The data cover 13 crystals that contain manganese. Their maximum atomic spin moments were computed in VASP 6.6.1 at the r2SCAN level. The crystal structures had been relaxed with PBE+U before these calculations. No calculation was needed for the mean atomic mass. The formula determines it.

| crystal | structure | max. spin moment of an atom (μB) | mean atomic mass (u) |
|---|---|---|---|
| MnNiAs2O6 | C2/c | 3.03 | 35.95 |
| Mn2AlO5 | Cmcm | 3.45 | 27.11 |
| YMnF6 | P4_2/mcm | 3.75 | 32.23 |
| KMnCoF6 | Imma | 3.82 | 29.66 |
| Mn3Fe2O8 | Cmce | 3.90 | 31.12 |
| LiTi2Mn6O13 | R-3 | 3.93 | 29.10 |
| MnCrCuO4 | Imma | 4.23 | 33.50 |
| Mn7Fe4CuO16 | C222 | 4.37 | 33.12 |
| K2Mn3Si5O14 | P-1 | 4.49 | 25.31 |
| Mn3GeO5 | P-42_1m | 4.53 | 35.27 |
| SrMn3Sn4O12 | Im-3 | 4.54 | 45.96 |
| Ba2MnB6O12 | R-3 | 4.60 | 27.93 |
| KMnGaF6 | Imma | 4.62 | 30.86 |

KMnGaF6 has the largest maximum atomic spin moment, with 4.62 μB. MnNiAs2O6 has the smallest, with 3.03 μB. The mean atomic mass varies without a clear pattern when the crystals are compared by maximum atomic spin moment. K2Mn3Si5O14 and SrMn3Sn4O12 have nearly the same maximum atomic spin moment, at 4.49 μB and 4.54 μB. Their values of the mean atomic mass differ clearly, at 25.31 u and 45.96 u.